**Calculated effective hole mass and band gap of crystals of space group P2_1/c**

The 9 crystals of space group P2_1/c in the table below are compared by their effective hole mass and band gap, which were computed with VASP at the rVV10 level. Whether all of these crystals can be made is not something these calculations can show, and some of them are purely hypothetical.

```
crystal    hole mass (mₑ)  band gap (eV)
C5F4                  6.5            2.9
H4CSN2                3.1            4.1
H2SeC4N               2.8            2.6
H11C19                2.7            1.2
H3SeC4                2.3            2.2
H9C12S2NO             1.8            2.4
H3C5                  1.3            2.4
TeH3C4                1.0            1.7
H3C3S                 0.9            1.3
```

The band gap ranges from 1.2 eV for H11C19, which has the smallest band gap, up to 4.1 eV for H4CSN2, which has the largest band gap. Crystals with a larger effective hole mass tend to have a larger band gap as well, although this is a general tendency and not a strict rule. H11C19 does not follow this trend, however: its effective hole mass is larger than that of H3C5 (2.7 mₑ against 1.3 mₑ), yet its band gap, 1.2 eV, is smaller than the 2.4 eV of H3C5. A mean band gap of 3.0 eV is found for the 3 crystals that contain nitrogen, against 1.9 eV for all the others.